Crystals of space group P6_3/mmc and their calculated mean nearest-neighbour distance and density

Calculations with PW91 in Quantum ESPRESSO provide the mean nearest-neighbour distance and density of the 7 crystals of space group P6_3/mmc compiled below.

| crystal | mean nearest-neighbour distance (Å) | density (g/cm³) |
|---|---|---|
| Ti2GaC | 2.29 | 5.349 |
| Ti2AlC | 2.30 | 3.999 |
| Ti2InC | 2.36 | 6.087 |
| Si | 2.36 | 2.282 |
| CsLuS2 | 2.91 | 5.550 |
| Ag | 2.91 | 10.095 |
| LiMg2 | 3.07 | 1.411 |

The mean nearest-neighbour distance of LiMg2, 3.07 Å, is the largest mean nearest-neighbour distance in the set. At the other end lies Ti2GaC, with 2.29 Å. No clear relation between density and mean nearest-neighbour distance is apparent in this table. Replacing one element by its heavier group homologue, as in Ti2AlC 2.30 Å, Ti2GaC 2.29 Å, Ti2InC 2.36 Å, changes the mean nearest-neighbour distance in no single direction.